Listed are 17 films with (001) faces together with their surface energy and mean nearest-neighbour distance. The values were calculated in the chgnet package with CHGNet 0.3.0.

```
crystal       crystal structure    film  surface energy (J/m²)  mean nearest-neighbour distance (Å)
Co3Ir2(001)                Immm  12.9 Å                  2.164                                 2.44
MoB(001)                   Cmcm   7.7 Å                  2.112                                 2.05
Ni(001)                     fcc   6.9 Å                  1.967                                 2.46
Rh(001)                     fcc   9.4 Å                  1.778                                 2.67
Ti2Pd3(001)                Cmcm   4.6 Å                  0.940                                 2.59
CoSi(001)                 P2_13   8.9 Å                  0.936                                 2.29
TaAlO4(001)                P2/c   4.9 Å                  0.916                                 1.84
ZrO2(001)                P2_1/c   8.0 Å                  0.914                                 2.02
Ti(001)                     fcc   6.2 Å                  0.786                                 2.77
GdP(001)              rock salt  11.3 Å                  0.499                                 2.82
Au(001)                     fcc   6.2 Å                  0.428                                 2.87
Si(001)                I4_1/amd   6.6 Å                  0.415                                 2.43
NbGaO4(001)                C2/m  12.6 Å                  0.382                                 1.91
GaMo4S8(001)              F-43m   4.9 Å                  0.239                                 2.32
InN(001)              rock salt   9.3 Å                  0.198                                 2.27
PbF2(001)                  Pnma   7.8 Å                  0.156                                 2.38
PbS(001)              rock salt  18.1 Å                  0.097                                 2.90
```

With 2.164 J/m², Co3Ir2(001) shows the highest surface energy of the set, while PbS(001), with 0.097 J/m², shows the lowest. For this set of crystals, knowing the mean nearest-neighbour distance gives little indication of the surface energy. A similar mean nearest-neighbour distance does not imply a similar surface energy: Co3Ir2(001) and Si(001), at 2.44 Å and 2.43 Å, have surface energy values of 2.164 J/m² and 0.415 J/m².